# Mean nearest-neighbour distance and density calculated for crystals that contain palladium

For 8 crystals that contain palladium we calculated the mean nearest-neighbour distance and density with PET-OMat-S, using UPET. The results are collected in the table below. The mean atomic mass is not a calculated quantity but follows directly from the chemical formula.

| crystal | mean nearest-neighbour distance (Å) | density (g/cm³) | mean atomic mass (u) |
|---|---|---|---|
| Li2Pd2PtSN8 (C2/m) | 1.893 | 6.1 | 40 |
| CoPdRu2Si8 (P2/m) | 2.382 | 5.5 | 49 |
| MnFe9PdPt (Pm) | 2.479 | 9.6 | 72 |
| CeGa2Pd2 (P4/nmm) | 2.672 | 8.4 | 98 |
| FeCoPd2 (P4/mmm) | 2.675 | 10.0 | 82 |
| In3Au2Pd (R3m) | 2.762 | 10.1 | 141 |
| Pd7Sb (Fm-3m) | 2.822 | 11.3 | 108 |
| Na4AuPd3Pb4 (C222) | 2.923 | 8.5 | 120 |

The mean atomic mass and the mean nearest-neighbour distance broadly increase together across the table. CeGa2Pd2 and FeCoPd2 depart from this pattern: with 98 u against 82 u, CeGa2Pd2 has the higher mean atomic mass, yet its mean nearest-neighbour distance of 2.672 Å is smaller than the 2.675 Å found for FeCoPd2. Values of the mean nearest-neighbour distance range from 1.893 Å for Li2Pd2PtSN8 to 2.923 Å for Na4AuPd3Pb4.